**Elastic constant C44 and maximum zone-centre phonon frequency without LO shift of crystals that contain cadmium**

This page collects elastic constant C44 and maximum zone-centre phonon frequency without LO shift for 7 crystals that contain cadmium. All values come from PET-MAD-S 1.6 calculations in UPET.

| crystal | structure | C44 (GPa) | max. phonon at Γ, no LO shift (cm⁻¹) |
|---|---|---|---|
| CdPd2 | cubic Laves | 43.87 | 312.60 |
| In3Cd2Ag3 | P-6m2 | 19.32 | 150.58 |
| Li2MgCd | P6_3/mmc | 1.87 | 375.40 |
| Mg2TlCd | F-43m | 4.14 | 186.74 |
| BaCdF4 | R-3m | 29.97 | 342.40 |
| HfCdMoO6 | P312 | 32.73 | 754.38 |
| CdCu2SiSe4 | I-4 | 32.13 | 371.04 |

Sorting by maximum zone-centre phonon frequency without LO shift does not bring the elastic constant C44 values into any clear order. For elastic constant C44, the values run between 1.87 GPa for Li2MgCd and 43.87 GPa for CdPd2. Li2MgCd and CdCu2SiSe4 show that a similar maximum zone-centre phonon frequency without LO shift (375.40 cm⁻¹ and 371.04 cm⁻¹) can go with clearly different elastic constants C44 (1.87 GPa and 32.13 GPa).